## The maximum gap near the Fermi level, outward shift of the neighbours, maximum shift of a host atom and defect formation energy of point defects in crystals that contain silicon from calculation

The following table gives 18 point defects in crystals that contain silicon together with their maximum gap near the Fermi level, outward shift of the neighbours, maximum shift of a host atom and defect formation energy, as obtained from LDA calculations run in CP2K.

\begin{tabular}{lrrrrrr}
\hline
crystal & crystal structure & defect & max. gap near the Fermi level (eV) & mean outward shift of neighbours (Å) & max. shift of a host atom (Å) & defect formation energy (eV) \\
\hline
Si3Ge3N8 & R-3m & Si-on-Ge antisite, cell of 28 atoms & 1.82 & -0.057 & 0.06 & -2.6 \\
Ge2SiN4 & spinel & Si-on-Ge antisite, cell of 28 atoms & 1.71 & -0.060 & 0.07 & -2.5 \\
CaTiSiO5 & C2/c & Ti-on-Si antisite, cell of 32 atoms & 3.16 & 0.154 & 0.18 & -0.2 \\
SiGe3 & P6\_3mc & Si-on-Ge antisite (next to 1 Ge and 3 Si), cell of 32 atoms & 0.29 & -0.027 & 0.03 & -0.1 \\
SiGe9 & I-4 & Ge-on-Si antisite, cell of 40 atoms & 0.37 & 0.035 & 0.04 & 0.0 \\
SiGe & Imm2 & Si-on-Ge antisite (next to 3 Ge and 1 Si), cell of 32 atoms & 0.43 & -0.030 & 0.03 & 0.0 \\
SiGe4Sn & Cm & Sn-on-Ge antisite (site 8 of 8), cell of 36 atoms & 0.25 & 0.120 & 0.13 & 0.2 \\
Si6Ge7Sn & R3 & Sn-on-Si antisite (site 1 of 2), cell of 28 atoms & 0.51 & 0.161 & 0.16 & 0.3 \\
Si3Sn & R3 & Si-on-Sn antisite (site 3 of 3), cell of 24 atoms & 0.26 & -0.159 & 0.16 & 0.4 \\
ZrSi2Ge2SnN8 & Pm & Zr-on-Si antisite (site 2 of 2), cell of 28 atoms & 2.21 & 0.221 & 0.39 & 0.6 \\
SiGe3Sn2N8 & R3m & Sn-on-Ge antisite, cell of 28 atoms & 1.60 & 0.086 & 0.10 & 1.1 \\
Si4SnC5 & P3m1 & Sn-on-Si antisite (site 4 of 4), cell of 30 atoms & 0.79 & 0.183 & 0.18 & 2.3 \\
Si7Ge & R3m & Si vacancy (site 2 of 7), cell of 31 atoms & 0.33 & 0.168 & 0.81 & 3.1 \\
Si2C3 & I-4m2 & C vacancy (site 4 of 4), cell of 49 atoms & 0.78 & -0.083 & 0.22 & 3.4 \\
SiGe2SnO8 & P2 & O vacancy (site 4 of 4), cell of 23 atoms & 2.02 & -0.084 & 0.31 & 4.5 \\
SiO2 & C2 & O vacancy (site 5 of 5), cell of 23 atoms & 6.00 & -0.164 & 0.42 & 5.5 \\
SiC & P6\_3mc & Si vacancy (site 3 of 3), cell of 47 atoms & 0.61 & 0.245 & 0.29 & 7.0 \\
TiSi2O6 & C222 & Si vacancy, cell of 35 atoms & 2.66 & -0.306 & 1.19 & 13.2 \\
\hline
\end{tabular}

If we separate out the 4 crystals that contain oxygen, their maximum shift of a host atom averages 0.53 Å, against 0.19 Å for the others. A higher defect formation energy and a larger maximum shift of a host atom tend to go together in these crystals, even if not every crystal fits the pattern. Look at the Sn-on-Ge antisite in SiGe3Sn2N8 and the Ti-on-Si antisite in CaTiSiO5 to see that the rule is not strict: the Sn-on-Ge antisite in SiGe3Sn2N8 has a higher defect formation energy (1.1 eV against −0.2 eV), but a smaller maximum shift of a host atom (0.10 Å against 0.18 Å).

The defect energies in this report are for neutral defects, with atoms exchanged with the pure elements.